### The volume per atom, minimum direct gap and density of crystals that contain oxygen

Here we turn to 9 crystals that contain oxygen, whose volume per atom, minimum direct gap and density were calculated with r2SCAN. All calculations were made in VASP, and the table below sets out the results.

```
crystal	structure	volume per atom (Å³)	minimum direct gap (eV)	density (g/cm³)
Zr3Hf2O10	R-3m	10.837	4.192	8.076
ZrTiO4	P2_12_12	11.404	3.152	4.929
Mg2SnO4	Imma	11.521	3.438	4.763
LuScSi2O7	C2/c	12.102	5.041	4.841
LiTaO3	cubic perovskite	12.186	3.629	6.428
Y2VPO8	I-4m2	12.679	3.372	4.231
LaLuO3	R-3c	14.813	4.417	8.113
Na3ClO	Pm-3m	17.714	2.724	2.258
CsO	Immm	26.432	2.203	4.677
```

Of all the crystals in the table, LaLuO3 has the highest density, 8.113 g/cm³, and Na3ClO the lowest, 2.258 g/cm³. A larger minimum direct gap mostly goes together with a higher density in this table, although some crystals depart from this. The tendency does not hold for Mg2SnO4 and ZrTiO4. Here the crystal with the larger minimum direct gap, Mg2SnO4 (3.438 eV against 3.152 eV), has the lower density: 4.763 g/cm³ against 4.929 g/cm³.